Calculated volume per atom, formation energy and density for crystals of three elements

This brief covers 7 crystals of three elements. The volume per atom, formation energy and density in the table come from my MACE-MPA-0 calculations in MACE. The mean atomic mass is not a calculated result. It follows directly from the formula.

| crystal | volume per atom (Å³) | formation energy (eV/atom) | density (g/cm³) | mean atomic mass (u) |
|---|---|---|---|---|
| CoPt2Rh (C2/m) | 14.386 | -0.01 | 15.9 | 138.0 |
| AgBS2 (I-42d) | 16.185 | -0.23 | 4.7 | 45.7 |
| Ni4SiGe3 (Pm) | 13.282 | -0.35 | 7.5 | 60.1 |
| YGa5Co (P4/mmm) | 17.484 | -0.48 | 6.7 | 70.9 |
| Mg2BiCl (R3m) | 28.008 | -0.61 | 4.3 | 73.3 |
| Sn2Pb3O7 (Cmcm) | 15.124 | -1.46 | 8.9 | 80.9 |
| Mg8S3O5 (C2) | 16.220 | -2.08 | 2.4 | 23.2 |

On the whole, a higher density mostly comes with a smaller volume per atom here. Compare CoPt2Rh with Ni4SiGe3: CoPt2Rh has the higher density (15.9 g/cm³ versus 7.5 g/cm³), but a volume per atom (14.386 Å³) that is larger than that of Ni4SiGe3 (13.282 Å³). The mean atomic mass explains the result. For CoPt2Rh it is 138.0 u, for Ni4SiGe3 60.1 u, and this heavier mass outweighs the larger volume per atom of CoPt2Rh, making CoPt2Rh the denser of the two. I find the largest volume per atom for Mg2BiCl (28.008 Å³) and the smallest for Ni4SiGe3 (13.282 Å³).